**Crystals of three elements: calculated effective hole mass and mean nearest-neighbour distance**

For 17 crystals of three elements, effective hole mass and mean nearest-neighbour distance were computed using revPBE in GPAW 26.7.0, and the results are collected below.

| crystal | structure | hole mass (mₑ) | mean nearest-neighbour distance (Å) |
|---|---|---|---|
| TlPbI3 | cubic perovskite | 0.2 | 3.50 |
| RbPbI3 | cubic perovskite | 0.2 | 3.51 |
| ZnCdSe2 | P-4m2 | 0.2 | 2.57 |
| YHSe | P-6m2 | 0.2 | 2.48 |
| CdZnS2 | P-4m2 | 0.3 | 2.44 |
| ScInN2 | R-3m | 0.4 | 2.29 |
| BiHS | P4/nmm | 0.5 | 2.61 |
| HfSiC2 | P3m1 | 0.9 | 1.97 |
| In2HgS4 | spinel | 1.0 | 2.63 |
| ZnIn2S4 | spinel | 1.0 | 2.49 |
| ScAuC | P6_3mc | 1.4 | 2.34 |
| GeSn3O8 | Cmmm | 1.5 | 2.00 |
| ScBO3 | R-3c | 1.8 | 1.55 |
| ScInO3 | R3c | 1.9 | 2.10 |
| TiSiO4 | Cmmm | 2.0 | 1.85 |
| NaGaF4 | I-4m2 | 3.3 | 1.98 |
| NaCoO2 | R-3m | 4.6 | 2.07 |

Similar mean nearest-neighbour distance, different effective hole mass: ScInO3 has 2.10 Å and 1.9 mₑ, NaCoO2 has 2.07 Å and 4.6 mₑ. Broadly, where the mean nearest-neighbour distance is larger, the effective hole mass is smaller.

Compare In2HgS4 with CdZnS2. The mean nearest-neighbour distance of In2HgS4 is 2.63 Å, that of CdZnS2 2.44 Å, and yet the effective hole mass of In2HgS4 (1.0 mₑ) is larger than that of CdZnS2 (0.3 mₑ). Splitting the table, the 5 crystals that contain oxygen give a mean effective hole mass of 2.4 mₑ, and the remaining ones 0.8 mₑ.